We run SevenNet with SevenNet-0 on 11 crystals of space group Imm2 and report their calculated density, Young's modulus and mean nearest-neighbour distance in the table.

```
crystal     density (g/cm³)  Young's modulus (GPa)  mean nearest-neighbour distance (Å)
SnPb2Te2Se            7.209                  43.87                                3.061
AlGa3InAs5            4.851                  63.55                                2.512
AlGaIn3P5             4.120                  75.13                                2.472
Al3AsP2               2.781                  93.09                                2.395
FeCoNi                8.664                 117.81                                2.481
VW3Si5                9.980                 120.36                                2.572
Ta2AsP               11.497                 160.52                                2.556
YScGaN3               5.579                 175.74                                2.217
TaNbP2                8.674                 189.35                                2.527
HfTiCrN3              8.687                 228.56                                2.087
ZrHf3N4              11.968                 285.05                                2.265
```

- Where the density is higher, the Young's modulus is usually higher too.
- An exception is SnPb2Te2Se, whose density of 7.209 g/cm³ is higher than that of Al3AsP2 (2.781 g/cm³), while its Young's modulus, 43.87 GPa, is lower than that of Al3AsP2, 93.09 GPa.
- The tendency also fails for FeCoNi and YScGaN3. Here FeCoNi reaches 8.664 g/cm³ in density against 5.579 g/cm³ for YScGaN3, so its density is higher, yet its Young's modulus is lower, with 117.81 GPa against 175.74 GPa.

Whether all of these crystals can be made lies beyond what such calculations show, and some are known only on paper.